For 10 point defects in crystals that contain phosphorus I have computed the density of states near the Fermi level and change in volume per atom with r2SCAN, using VASP 6.6.1. The results are collected in the table below.

```
crystal    crystal structure                      defect  DOS within 0.4 eV of the Fermi level (states/eV per atom)  change in volume (%)
Nb4AsP3                   C2                     8.33% O                                                      0.272                  -1.6
InBP2                   P3m1  Ge-doped, cell of 36 atoms                                                      0.162                  -1.5
ZrNiP2                P4/nmm   B-doped, cell of 32 atoms                                                      0.581                  -1.3
LiLaCdP2                Pmmm                    16.7% Ga                                                      0.253                  -0.7
Al2InPN2                P3m1                     12.5% C                                                      0.084                  -0.1
Al3PN2                  P3m1                     8.33% C                                                      0.059                  -0.1
WMoSb2P2                  Cm                    8.33% Te                                                      0.242                   0.2
Nb2AsP                    Cm                    8.33% Hf                                                      0.369                   1.0
Nb3AsP2                 Imm2                    16.7% Pb                                                      0.286                   1.6
Al2In2PN3               Pmm2                    16.7% Ge                                                      0.251                   9.9
```

I can see no clear relation between density of states near the Fermi level and change in volume per atom in this table. Averaged over the 3 crystals that contain aluminium, the change in volume per atom is 3.2 %. For the remaining crystals the mean is -0.3 %.